# A worked example: densities in crystals that contain sulfur

We calculated the densities of 14 crystals that contain sulfur with MACE-MPA-0, running the calculations in MACE. The table gathers the results. The mean atomic mass is listed for convenience. It is taken from the formula, not from the calculations.

```
crystal         structure  mean atomic mass (u)  density (g/cm³)
Sn2Pb3Te3SeS           C2                 135.3             7.05
Hf4TeS7               R3m                  88.8             6.05
Sn3SeS2              Immm                  83.2             5.30
CrAuS2              P-3m1                  78.3             7.46
SrCuBiS3             Cmcm                  76.1             5.39
NaBiS2               Cccm                  74.0             5.09
BaSrSn2S6           P-6m2                  65.5             4.16
ZrHf2GeS8             R3m                  64.8             5.56
Zn4CdS5               R3m                  53.4             4.16
Ti2SeS             Pmc2_1                  51.7             5.24
ZrNbGe2S8            Immm                  48.8             3.84
Y2SO2               P-3m1                  48.4             4.81
CuS           zinc blende                  47.8             4.41
Mg3Zn2S5             Immm                  36.4             3.50
```

Of all the crystals listed, CrAuS2 has the highest density and Mg3Zn2S5 the lowest density, with 7.46 g/cm³ and 3.50 g/cm³. As a rough rule, crystals with a higher density also tend to have a higher mean atomic mass. Ti2SeS and BaSrSn2S6 run against this tendency. Ti2SeS has the higher density of the two (5.24 g/cm³ and 4.16 g/cm³), while its mean atomic mass is lower (51.7 u and 65.5 u). It may seem odd that BaSrSn2S6 is less dense than Ti2SeS even though its atoms are heavier. The reason is that they take up more room, with a volume per atom of 26.138 Å³ against 16.390 Å³.